Below are the density of states near the Fermi level and formation energy of 11 crystals that contain zirconium. They were calculated with r2SCAN. The program was the unnamed code.

| crystal | structure | DOS within 0.2 eV of the Fermi level (states/eV per atom) | formation energy (eV/atom) |
|---|---|---|---|
| Zr3Al | Pm-3n | 1.1 | -0.2664 |
| ZrV3N4 | I4/mmm | 0.8 | -1.2453 |
| Zr3N | R-3c | 0.8 | -1.0344 |
| Zr2Nb3N5 | R-3m | 0.4 | -1.4494 |
| Zr3TiN4 | Pm-3m | 0.4 | -1.8918 |
| SrLaZr2O6 | I-42m | 0.4 | -3.5015 |
| ZrHf2TiN4 | P4mm | 0.4 | -1.8885 |
| ZrAlCu2 | Heusler | 0.3 | -0.3958 |
| ZrPtSi2 | Pmn2_1 | 0.3 | -0.7299 |
| ZrCrN2 | P-3m1 | 0.2 | -1.0934 |
| ZrHfN2 | P6_3/mmc | 0.1 | -1.9734 |

The formation energy ranges from -3.5015 eV/atom for SrLaZr2O6 to -0.2664 eV/atom for Zr3Al. Sorting these crystals by density of states near the Fermi level gives no clear pattern in the formation energy.